### Point defects in crystals that contain bromine: distance to the site's neighbours and maximum gap near the Fermi level

The following distance to the site's neighbours and maximum gap near the Fermi level of 11 point defects in crystals that contain bromine come from calculations I ran in the unnamed code with r2SCAN.

```
crystal     crystal structure                            defect  mean distance to neighbours (Å)  max. gap near the Fermi level (eV)
Cs2SeBr6                Fm-3m        Ba-doped, cell of 36 atoms                             3.66                                 1.9
SrHBr                  P4/nmm        Cl-doped, cell of 48 atoms                             3.21                                 4.3
LaBr2Cl                    Pm                            25% Ca                             3.08                                 3.5
CdSbS2Br                 C2/m        Bi-doped, cell of 30 atoms                             2.85                                 1.6
CuAgBr2                 P-4m2        Te-doped, cell of 32 atoms                             2.55                                 0.8
K2PdBr4                P4/mmm        Cl-doped, cell of 28 atoms                             2.34                                 2.0
NiBr2                       –  S-doped, sheet, cell of 36 atoms                             2.29                                 1.3
KZn2BBr2O3                R32        Cd-doped, cell of 63 atoms                             2.17                                 4.1
Li6BrClO2              P4/mmm        Ni-doped, cell of 30 atoms                             1.96                                 1.2
NbBr2O                      –  V-doped, sheet, cell of 32 atoms                             1.84                                 1.1
K2BrClO6                  R3m         I-doped, cell of 40 atoms                             1.81                                 4.1
```

I find the largest value of maximum gap near the Fermi level for Cl-doped SrHBr, 4.3 eV, and the smallest for Te-doped CuAgBr2, 0.8 eV. For these crystals, distance to the site's neighbours and maximum gap near the Fermi level appear unrelated. Averaged over the 3 crystals that contain potassium, the maximum gap near the Fermi level is 3.4 eV. For the rest it is 2.0 eV.